Data on density and longitudinal speed of sound for crystals that contain silicon

This table gives the density and longitudinal speed of sound of 9 crystals that contain silicon. Every value was computed with MACE-MPA-0 using MACE.

\begin{tabular}{lrrr}
\hline
crystal & structure & density (g/cm³) & longitudinal speed of sound (km/s) \\
\hline
Si3Ge & P-4m2 & 3.09 & 6.750 \\
Si3GeO8 & C2/m & 4.65 & 10.416 \\
Zr2TiSiO8 & C2/m & 4.76 & 8.593 \\
SiGe2SnO8 & C2/m & 5.86 & 8.017 \\
Ni5Si3 & Cmmm & 7.14 & 6.261 \\
NiRuSi2 & P2\_1 & 7.36 & 6.517 \\
LuSiO & R-3m & 7.51 & 5.684 \\
ZrHf3Si2C2 & Pm & 10.24 & 5.015 \\
WSiGe & I4mm & 10.93 & 6.149 \\
\hline
\end{tabular}

Density and longitudinal speed of sound tend to move in opposite directions here: where the density is higher, the longitudinal speed of sound is usually lower. Zr2TiSiO8 and Si3Ge run against this tendency: Zr2TiSiO8 has the higher density of the two (4.76 g/cm³ against 3.09 g/cm³), yet its longitudinal speed of sound is higher (8.593 km/s against 6.750 km/s).